**A table of distance to the site's neighbours and change in volume per atom for point defects in crystals that contain sulfur**

The following table gives 8 point defects in crystals that contain sulfur together with their distance to the site's neighbours and change in volume per atom, as obtained from r2SCAN+D3(BJ) calculations run in the unnamed code.

```
crystal    crystal structure                      defect  mean distance to neighbours (Å)  change in volume (%)
TaS2                     R3m  Te-doped, cell of 24 atoms                            2.779                 2.692
Cu2ZnSnS4                I-4  As-doped, cell of 32 atoms                            2.506                 2.487
LaGaS2O                 Pbcm  Cl-doped, cell of 40 atoms                            2.547                 2.313
TiS2                   Fd-3m                    12.5% Se                            2.552                 1.848
As2S3                   C2/m  Se-doped, cell of 30 atoms                            2.572                 1.458
SiS2               CdI2 type                    2.08% Se                            2.420                 0.441
W2Mo2TeS7               P3m1   N-doped, cell of 36 atoms                            2.007                -1.052
GaS                 P6_3/mmc                       25% C                            2.197                -6.298
```

Te-doped TaS2 stands out with the largest change in volume per atom in the table (2.692 %), while the smallest change in volume per atom belongs to GaS with 25% C (-6.298 %). A larger change in volume per atom and a larger distance to the site's neighbours tend to go together in these crystals, even if not every crystal fits the pattern. Not every pair follows this pattern. Compare As-doped Cu2ZnSnS4 and Se-doped As2S3: As-doped Cu2ZnSnS4 has the larger change in volume per atom, 2.487 % to 1.458 %, and still its distance to the site's neighbours, 2.506 Å, is smaller than the 2.572 Å of Se-doped As2S3.